# Crystals of space group I4/mcm that contain oxygen: band gap, density and lattice parameter a

I calculated the band gap, density and lattice parameter a of 6 crystals of space group I4/mcm that contain oxygen with LDA in GPAW, and the results are in the table below.

```
crystal  band gap (eV)  density (g/cm³)  a (Å)
PbTiO3           1.376              8.6  5.482
SrHfO3           4.096              7.9  5.660
YGaO3            3.449              6.4  5.301
SrTiO3           2.018              5.3  5.442
CaTiO3           2.385              4.2  5.287
MgTiO3           2.141              4.0  5.200
```

Crystals with a larger lattice parameter a mostly have a higher density as well. Compare SrHfO3 and PbTiO3: the lattice parameter a is larger for SrHfO3 (5.660 Å, against 5.482 Å), but the density is lower (7.9 g/cm³, against 8.6 g/cm³). The lattice parameter a rises steadily along the series MgTiO3 5.200 Å, CaTiO3 5.287 Å, SrTiO3 5.442 Å, in which one element descends its group of the periodic table.

With LDA, the calculated band gaps tend to come out smaller than the measured values.